### Band gap, effective hole mass and density of crystals of space group P2/m

Listed here are 10 crystals of space group P2/m and their band gap, effective hole mass and density, each value calculated by VASP with PBEsol.

| crystal | band gap (eV) | hole mass (mₑ) | density (g/cm³) |
|---|---|---|---|
| Cu7AuO4 | 0.401 | 0.33 | 7.4 |
| CsRbSnPbCl6 | 1.409 | 0.19 | 3.8 |
| La4SeSO4 | 2.616 | 1.21 | 6.2 |
| RbMg4ScAs4 | 0.380 | 0.20 | 3.8 |
| Sc3AlInN5 | 0.892 | 0.45 | 5.3 |
| MgInS2I | 0.952 | 0.48 | 4.2 |
| LiGaSeS | 0.800 | 0.42 | 4.4 |
| LiCu7O4 | 0.822 | 0.44 | 5.7 |
| CsKPtC2 | 0.657 | 0.38 | 5.0 |
| MgAgHBr2 | 2.204 | 0.86 | 4.8 |

Band gap is largest for La4SeSO4 (2.616 eV) and smallest for RbMg4ScAs4 (0.380 eV). On the whole, effective hole mass follows band gap: the larger the band gap, the larger the effective hole mass, with exceptions. One exception: the band gap of CsRbSnPbCl6 is larger than that of LiGaSeS, 1.409 eV against 0.800 eV, yet its effective hole mass, 0.19 mₑ, is smaller than 0.42 mₑ.